### Calculated density and volume per atom of crystals of two elements

Using the unnamed code at the PBE+SOC level, we calculated the density and volume per atom of 10 crystals of two elements. The results are tabulated below. The mean atomic mass in the table is not a calculated result but follows directly from the chemical formula.

```
crystal,structure,density (g/cm³),mean atomic mass (u),volume per atom (Å³)
HfC,rock salt,12.60,95.3,12.55
MnSi,rock salt,4.85,41.5,14.22
MoP,WC type,7.25,63.5,14.53
WMo3,Fm-3m,12.34,117.9,15.87
GaAs,WC type,5.80,72.3,20.69
CdS,wurtzite,4.61,72.2,26.03
PbSe,rock salt,7.95,143.1,29.91
HgSe,zinc blende,7.65,139.8,30.34
SrCd,CsCl type,4.99,100.0,33.26
BiTe3,R3m,7.34,147.9,33.45
```

BiTe3 tops the table for volume per atom with 33.45 Å³, while HfC comes last with 12.55 Å³. As a rule, though not in every case, the mean atomic mass is higher where the volume per atom is larger.

For MoP and HfC the pattern is reversed: MoP has the larger volume per atom (14.53 Å³ vs 12.55 Å³) but the lower mean atomic mass (63.5 u vs 95.3 u). CdS and WMo3 provide a further counter-example. The volume per atom is larger for CdS than for WMo3, at 26.03 Å³ and 15.87 Å³ respectively, whereas the mean atomic mass of CdS (72.2 u) is lower than that of WMo3 (117.9 u).